## Exercise: elastic constant C13, elastic constant C33, mean nearest-neighbour distance and elastic constant C11 for a set of crystals that contain gallium

The table below lists the elastic constant C13, elastic constant C33, mean nearest-neighbour distance and elastic constant C11 of 9 crystals that contain gallium, all calculated with PET-OMAD-S in UPET.

| crystal | structure | C13 (GPa) | C33 (GPa) | mean nearest-neighbour distance (Å) | C11 (GPa) |
|---|---|---|---|---|---|
| Al6GaBSb8 | P-42m | 41.35 | 79.6 | 2.55 | 82.75 |
| YGaGe | P-62m | 47.88 | 108.3 | 2.68 | 94.31 |
| Ga4SbAs2P | R3m | 32.57 | 128.1 | 2.44 | 112.81 |
| GaInS3 | R3c | 46.89 | 120.7 | 2.41 | 137.49 |
| AlGa2P3 | I-4m2 | 60.07 | 119.5 | 2.36 | 147.67 |
| AlGa4P4N | R3m | 49.46 | 191.6 | 2.22 | 151.54 |
| HfGaHg | P-6m2 | 83.62 | 164.7 | 2.76 | 162.84 |
| Ga7P3N4 | R3m | 67.17 | 257.8 | 2.06 | 188.36 |
| GaPt3 | I4/mcm | 188.86 | 297.8 | 2.61 | 325.77 |

The mean nearest-neighbour distance is largest for HfGaHg (2.76 Å) and smallest for Ga7P3N4 (2.06 Å). In this table there is no clear relation between the elastic constant C33 and the mean nearest-neighbour distance.